The density of states near the Fermi level and work function shown here were calculated for 10 films with (11-20) faces with VASP 6.6.1 at the LDA level. The crystal structures had been relaxed with r2SCAN before these calculations.

```
crystal          crystal structure    film  DOS within 0.2 eV of the Fermi level (states/eV per atom)  work function (eV)
NiCuSb2(11-20)               P-3m1   8.1 Å                                                        0.4                4.78
ThAg2(11-20)                P6/mmm  12.0 Å                                                        1.0                4.05
TiAlN2(11-20)                 R-3m   8.7 Å                                                        0.5                4.06
Al3NiPt(11-20)                P3m1   8.2 Å                                                        0.3                4.92
ZrB2(11-20)                 P6/mmm   7.9 Å                                                        0.5                4.18
AgPtBi2(11-20)               P-3m1   8.9 Å                                                        0.5                4.60
Sb3Te2(11-20)                 R-3m  10.5 Å                                                        0.4                4.89
CuAuSnBi(11-20)               P3m1   8.7 Å                                                        0.5                4.65
CdSnAs2(11-20)                R-3m   8.0 Å                                                        0.4                4.92
CuAuSn2(11-20)                P312   7.3 Å                                                        0.5                4.47
```

Crystals with larger work functions mostly have lower densities of states near the Fermi level.